For 8 crystals that contain oxygen, the extinction coefficient at 589 nm and band gap below were calculated with TPSS in VASP. The structures were relaxed beforehand with r2SCAN.

| crystal | structure | extinction coefficient at 589 nm | band gap (eV) |
|---|---|---|---|
| GeO2 | Pbca | 0.0 | 2.29 |
| NbO2 | Pbca | 1.9 | 0.00 |
| VInO3 | R3c | 0.3 | 0.00 |
| TiO2 | Pbca | 0.0 | 2.35 |
| WO2 | Pbca | 1.2 | 0.00 |
| Ta2ZnO6 | P4_2/mnm | 0.0 | 2.99 |
| In2O3 | R-3c | 0.2 | 1.26 |
| RuO2 | rutile | 1.4 | 0.00 |

The band gap tends to be smaller where the extinction coefficient at 589 nm is higher.